Computed ionisation energy, band gap and electron affinity for films with (0001) faces

This table contains the ionisation energy, band gap and electron affinity of 8 films with (0001) faces. All values were obtained from calculations with WC in SIESTA 5.4.2. The crystal structures used in these calculations had previously been relaxed with PBEsol.

<table>
<tr><th>crystal</th><th>crystal structure</th><th>film</th><th>ionisation energy (eV)</th><th>band gap (eV)</th><th>electron affinity (eV)</th></tr>
<tr><td>Y2O3(0001)</td><td>R-3c</td><td>7.5 Å</td><td>4.14</td><td>3.31</td><td>0.8</td></tr>
<tr><td>La2O3(0001)</td><td>P-3m1</td><td>18.1 Å</td><td>5.39</td><td>3.90</td><td>1.5</td></tr>
<tr><td>Lu2O3(0001)</td><td>P-3m1</td><td>11.4 Å</td><td>6.43</td><td>3.61</td><td>2.8</td></tr>
<tr><td>SiGe(0001)</td><td>R-3m</td><td>12.8 Å, H-capped</td><td>4.51</td><td>0.99</td><td>3.5</td></tr>
<tr><td>Si(0001)</td><td>P6_3/mmc</td><td>9.5 Å, H-capped</td><td>4.59</td><td>0.79</td><td>3.8</td></tr>
<tr><td>SiO2(0001)</td><td>P3_221</td><td>5.5 Å</td><td>8.33</td><td>3.55</td><td>4.8</td></tr>
<tr><td>Cu3AuO2(0001)</td><td>R-3m</td><td>5.8 Å</td><td>5.77</td><td>0.47</td><td>5.3</td></tr>
<tr><td>Ge3N4(0001)</td><td>P6_3/m</td><td>4.6 Å</td><td>5.99</td><td>0.47</td><td>5.5</td></tr>
</table>

Averaged over the 5 crystals that contain oxygen, the band gap is 2.97 eV. For the others, the mean is 0.75 eV. The electron affinity and the band gap tend to move in opposite directions: crystals with a larger electron affinity mostly show a smaller band gap. Compared with Y2O3(0001), Lu2O3(0001) has the larger electron affinity (2.8 eV against 0.8 eV) and nevertheless the larger band gap (3.61 eV against 3.31 eV), contrary to the tendency.